Calculated lattice parameter b, lattice parameter c and volume per atom for crystals of space group Aem2 that contain arsenic

The table below lists the lattice parameter b, lattice parameter c and volume per atom of 17 crystals of space group Aem2 that contain arsenic. All values were calculated with PBEsol in VASP.

```
crystal,b (Å),c (Å),volume per atom (Å³)
Cd2GeSnAs4,8.48,11.8951,26.717
MgIn2SnAs4,8.57,12.1458,27.904
Ga4As2PN,7.54,10.4649,18.583
Cd2SiSnAs4,8.46,11.5914,25.935
MgZnSn2As4,8.41,11.9437,26.396
Al2Ga2SbAs2P,8.11,11.4459,23.540
CdGeAs2,8.35,11.5514,25.238
Zn2GeSnAs4,8.15,11.5112,23.849
CdPbAs2,8.77,12.3629,29.624
AlIn3AsP3,8.23,11.6232,24.657
GaIn3Sb3As,8.93,12.6070,31.394
Al4SbAs2P,8.13,11.4660,23.710
CuAg2AsSe4,8.82,10.4581,23.551
GaInAs2,8.30,11.7129,25.342
CdSiAs2,8.20,11.3029,23.997
MgGa2SiAs4,7.98,11.5375,23.094
CdSnAs2,8.64,12.0914,28.158
```

There is a general tendency for the lattice parameter c and the volume per atom to rise together, so a larger lattice parameter c usually comes with a larger volume per atom. MgGa2SiAs4 and CdSiAs2 go against this tendency. MgGa2SiAs4 has the larger lattice parameter c of the two (11.5375 Å against 11.3029 Å), but its volume per atom (23.094 Å³) is smaller than that of CdSiAs2 (23.997 Å³). The series CdSiAs2 23.997 Å³, CdGeAs2 25.238 Å³, CdSnAs2 28.158 Å³, CdPbAs2 29.624 Å³ changes only one element, which moves down a group of the periodic table. The volume per atom increases at each step. The largest volume per atom is found for GaIn3Sb3As and the smallest for Ga4As2PN, with values of 31.394 Å³ and 18.583 Å³.

Calculations like these do not show whether all of these crystals can actually be made, and some of them exist only on paper.